## Computed mean nearest-neighbour distance and reflectance at 589 nm across crystals that contain silicon

What follows is a table of mean nearest-neighbour distance and reflectance at 589 nm for 9 crystals that contain silicon, computed with PBEsol in VASP.

| crystal | mean nearest-neighbour distance (Å) | reflectance at 589 nm (%) |
|---|---|---|
| MoSi2 (P6_222) | 2.553 | 54 |
| CdCu2SiTe4 (Ama2) | 2.584 | 36 |
| Ti5Si3 (P6_3/mcm) | 2.544 | 56 |
| FeRuSi4 (Pmma) | 2.336 | 44 |
| IrSi (Pnma) | 2.412 | 39 |
| Mg7CdSi4 (P-43m) | 2.730 | 57 |
| CdCu2SiTe4 (Aem2) | 2.577 | 37 |
| Hf5Si3 (P6_3/mcm) | 2.694 | 53 |
| SiSnAs2 (I-42d) | 2.499 | 60 |

For CdCu2SiTe4 (Ama2) the reflectance at 589 nm is 36 %, the lowest in the set, whereas SiSnAs2 reaches 60 %, the highest. No clear trend links mean nearest-neighbour distance to reflectance at 589 nm in this set.